**Values of gap between filled and empty levels and maximum atomic spin moment across point defects in crystals that contain silicon**

The table below lists the gap between filled and empty levels and maximum atomic spin moment of 8 point defects in crystals that contain silicon, all calculated with LDA in Quantum ESPRESSO. The atomic positions and cell shapes used here were obtained earlier with PBEsol.

```
crystal    crystal structure                                      defect  gap between filled and empty levels (eV)  max. spin moment of an atom (μB)
Zr2HfSiO8                I-4  Zr vacancy (4-fold site), cell of 23 atoms                                     0.017                               0.6
Li2SiO3               Cmc2_1                Si vacancy, cell of 35 atoms                                     0.393                               0.5
ZrTiSi2O8                 Pm                                     12.5% N                                     0.175                               0.5
FeSi                   P2_13                Fe vacancy, cell of 31 atoms                                     0.000                               0.4
SiO2                      C2                  Ag-doped, cell of 24 atoms                                     0.080                               0.1
Si2GeO6                   C2                  In-doped, cell of 36 atoms                                     0.000                               0.1
SiSn3C4                P-43m                Si vacancy, cell of 31 atoms                                     0.000                               0.0
SiC              zinc blende                 C vacancy, cell of 53 atoms                                     0.000                               0.0
```

Averaged over the 5 crystals that contain oxygen, the maximum atomic spin moment is 0.4 μB, compared with 0.1 μB for the remaining ones. Where the maximum atomic spin moment is larger, the gap between filled and empty levels is usually larger too. For the Zr vacancy in Zr2HfSiO8 and the Si vacancy in Li2SiO3 the rule breaks down. The maximum atomic spin moment is 0.6 μB for the Zr vacancy in Zr2HfSiO8 and 0.5 μB for the Si vacancy in Li2SiO3, while the gap between filled and empty levels is 0.017 eV for the Zr vacancy in Zr2HfSiO8 and 0.393 eV for the Si vacancy in Li2SiO3, so the gap between filled and empty levels of the Zr vacancy in Zr2HfSiO8 is smaller.